## Calculated band gap, ionisation energy and electron affinity of films with (110) faces

This table gives the band gap, ionisation energy and electron affinity of 13 films with (110) faces. The values come from PBEsol calculations run in GPAW. The structures used here come from an earlier relaxation with r2SCAN.

```
crystal        crystal structure    film  band gap (eV)  ionisation energy (eV)  electron affinity (eV)
LiCl(110)              rock salt   3.6 Å           5.68                    6.69                    1.01
Rb2SiF6(110)               Fm-3m  12.2 Å           6.66                    8.00                    1.34
Li3ICl2(110)              I4/mmm   8.2 Å           5.00                    6.38                    1.38
Ba2YNbO6(110)              Fm-3m  12.0 Å           2.55                    5.23                    2.68
Pb2SeS(110)               P4/mmm   6.0 Å           1.48                    4.49                    3.01
AlN(110)             zinc blende   7.8 Å           2.35                    5.47                    3.12
ZnTe(110)            zinc blende   8.7 Å           1.86                    5.23                    3.36
CaC2(110)                 I4/mmm   8.1 Å           1.50                    4.96                    3.46
BiAsSe(110)                 Pnma   8.7 Å           0.90                    4.58                    3.68
InSb(110)            zinc blende   9.4 Å           0.78                    4.49                    3.71
BeSiAs2(110)               I-42d   3.8 Å           1.35                    5.58                    4.23
ZrSeS(110)                  Imma  10.7 Å           0.55                    5.79                    5.24
SnSiO4(110)               C222_1  15.3 Å           2.65                    8.13                    5.48
```

In most cases, the crystal with the larger band gap has the smaller electron affinity. Some pairs break this pattern. SnSiO4(110) and Pb2SeS(110) form an exception. The band gap of SnSiO4(110) is 2.65 eV, against 1.48 eV for Pb2SeS(110). The electron affinity of SnSiO4(110) is 5.48 eV, which is larger than the 3.01 eV of Pb2SeS(110). The largest value of the electron affinity is 5.48 eV, for SnSiO4(110). The smallest is 1.01 eV, for LiCl(110).